Calculated band gaps of crystals of space group P6_3/mmc

This table holds the band gaps for 8 crystals of space group P6_3/mmc. None of it is measured: the numbers were computed with LDA, using GPAW with local orbitals. We did not relax the structures again here. They come from an earlier relaxation with rev-vdW-DF2. The mean atomic mass is not a calculated result. It follows directly from the formula.

```
crystal	mean atomic mass (u)	band gap (eV)
H	1	8.3
BN	12	3.3
AlB2N3	15	2.1
B2SbN3	31	0.0
GaN	42	1.4
GeC	42	0.3
WS2	83	0.9
MoTe2	117	0.7
```

Of all the entries, H has the largest band gap, at 8.3 eV, and B2SbN3 has the smallest, at 0.0 eV. If you sort by mean atomic mass, you will see the band gap fall as the mean atomic mass rises for most of the crystals, though not for every one. Take WS2 (mean atomic mass 83 u, band gap 0.9 eV) and B2SbN3 (mean atomic mass 31 u, band gap 0.0 eV). The first has the higher mean atomic mass, but its band gap is larger, which goes against the trend.

Expect band gaps from LDA to be smaller than measured ones in most cases.